**Table of elastic constant C33 and Young's modulus for crystals of space group R-3**

This table holds the elastic constant C33 and Young's modulus of 11 crystals of space group R-3. The numbers come from MACE-MPA-0+D3(BJ) calculations run in MACE 0.3.16. Some of these crystals are known only on paper. These calculations do not tell us which ones can be made.

| crystal | C33 (GPa) | Young's modulus (GPa) |
|---|---|---|
| Al3GaO6 | 287.9 | 276 |
| Li2TaAsO6 | 289.6 | 272 |
| ScAlO3 | 324.2 | 256 |
| La2AlGaO6 | 346.7 | 240 |
| Li2NbVO6 | 239.7 | 222 |
| ScGaO3 | 285.8 | 203 |
| ScInO3 | 234.5 | 188 |
| TaNbAg2O6 | 258.3 | 183 |
| NaTaO3 | 105.8 | 114 |
| NaNbO3 | 97.3 | 100 |
| La2MnCdO6 | 219.8 | 65 |

Of all crystals in the table, Al3GaO6 has the highest Young's modulus (276 GPa). La2MnCdO6 has the lowest Young's modulus (65 GPa). Crystals with a higher Young's modulus tend to have a higher elastic constant C33 as well. The trend is not strict. For Al3GaO6 the Young's modulus is 276 GPa, for La2AlGaO6 it is 240 GPa. So Al3GaO6 has the higher Young's modulus. But the elastic constant C33 of Al3GaO6 (287.9 GPa) is lower than that of La2AlGaO6 (346.7 GPa).